Minimum direct gaps of crystals with the wurtzite structure

The table lists the minimum direct gaps of 8 crystals with the wurtzite structure, calculated with HSE06+D3(BJ) in VASP. Structural relaxation was done separately, with PBE. The mean atomic mass column is taken from the formulas rather than computed.

<table>
<tr><th>crystal</th><th>minimum direct gap (eV)</th><th>mean atomic mass (u)</th></tr>
<tr><td>LiCl</td><td>7.27</td><td>21</td></tr>
<tr><td>LiI</td><td>5.37</td><td>67</td></tr>
<tr><td>CuI</td><td>2.63</td><td>95</td></tr>
<tr><td>AgI</td><td>2.54</td><td>117</td></tr>
<tr><td>ZnSe</td><td>2.34</td><td>72</td></tr>
<tr><td>CdSe</td><td>1.51</td><td>96</td></tr>
<tr><td>GaAs</td><td>1.01</td><td>72</td></tr>
<tr><td>AuI</td><td>0.71</td><td>162</td></tr>
</table>

In this set, the minimum direct gap is largest for LiCl (7.27 eV) and smallest for AuI (0.71 eV). Crystals with a higher mean atomic mass tend to have a smaller minimum direct gap. Compare AgI and GaAs: AgI has the higher mean atomic mass, 117 u against 72 u, yet its minimum direct gap of 2.54 eV is larger than the 1.01 eV found for GaAs. Down the group, the minimum direct gap falls at every step: CuI 2.63 eV, AgI 2.54 eV, AuI 0.71 eV.